Here we look at 7 antimony-doped crystals that contain tellurium. Their substitution energy, change in volume per atom and distance to the site's neighbours were calculated with PBEsol in VASP and are given in the table.

| crystal | crystal structure | defect | substitution energy (eV) | change in volume (%) | mean distance to neighbours (Å) |
|---|---|---|---|---|---|
| InAuTe2 | R3m | Sb-doped, cell of 28 atoms | 0.2 | −0.2 | 2.644 |
| ZnHgTeS | Pmm2 | Sb-doped, cell of 32 atoms | 1.0 | −0.4 | 2.637 |
| Cd4TeS3 | P3m1 | Sb-doped, cell of 32 atoms | 2.1 | 1.6 | 2.693 |
| Zn4BeTe4Se | R3m | Sb-doped, cell of 30 atoms | 2.6 | 2.1 | 2.993 |
| MgHg2Te2S | P3m1 | Sb-doped, cell of 24 atoms | 2.8 | 3.2 | 2.555 |
| Cd3TeSe2 | P2_1 | Sb-doped, cell of 24 atoms | 2.0 | 1.4 | 2.732 |
| Li5GaTeN2 | P4/mmm | Sb-doped, cell of 36 atoms | 1.7 | −0.6 | 2.873 |

The substitution energy and the change in volume per atom mostly rise together here. Sb-doped Li5GaTeN2 and Sb-doped InAuTe2 go against this. Although Sb-doped Li5GaTeN2 has the higher substitution energy of the two, 1.7 eV against 0.2 eV, its change in volume per atom is smaller, −0.6 % against −0.2 %. Of the crystals in the table, Sb-doped MgHg2Te2S has the largest change in volume per atom, at 3.2 %, and Sb-doped Li5GaTeN2 has the smallest change in volume per atom, at −0.6 %.